The following values of the minimum direct gaps refer to 14 crystals that contain tin and were obtained from LDA calculations performed with FLEUR. All structures used here were previously relaxed with r2SCAN+rVV10. Unlike the other columns, the mean atomic mass is obtained from the formula alone and not from the calculations.

```
crystal           minimum direct gap (eV)  mean atomic mass (u)
HfSnO3 (R-3)                          3.1                    69
SrSnBr4 (P4/nmm)                      2.7                    88
Sn2OF2 (C2/m)                         2.4                    58
ZnSnO2 (P4mm)                         1.8                    54
ZnSn3O4 (P4mm)                        1.7                    61
CdSnO2 (P4/nmm)                       1.2                    66
MgSnS2 (P4/nmm)                       1.0                    52
GeSn3Se4 (Pm)                         0.9                    93
GeSnSe2 (Pmn2_1)                      0.9                    87
SnAsBr (P3m1)                         0.9                    91
SnSe (Pnma)                           0.9                    99
SnTe (Cmc2_1)                         0.7                   123
SnPbSe2 (Amm2)                        0.4                   121
Sn4Te2SeS (Pm)                        0.3                   105
```

Among the crystals listed, HfSnO3 has the largest minimum direct gap, at 3.1 eV, and Sn4Te2SeS the smallest, at 0.3 eV. For most pairs of crystals in the table, the one with the higher mean atomic mass has the smaller minimum direct gap. An exception is HfSnO3 compared with MgSnS2: its mean atomic mass is higher, 69 u against 52 u, yet its minimum direct gap, 3.1 eV, is larger than the 1.0 eV of MgSnS2. A further exception is SrSnBr4, whose mean atomic mass is higher than that of ZnSn3O4 (88 u against 61 u), yet whose minimum direct gap, at 2.7 eV, is larger than the 1.7 eV found for ZnSn3O4. Of the crystals listed, 5 contain oxygen. Their minimum direct gap averages 2.0 eV, while the remaining crystals average 1.0 eV. A similar mean atomic mass does not imply a similar minimum direct gap: SrSnBr4 and GeSnSe2, at 88 u and 87 u, have minimum direct gap values of 2.7 eV and 0.9 eV.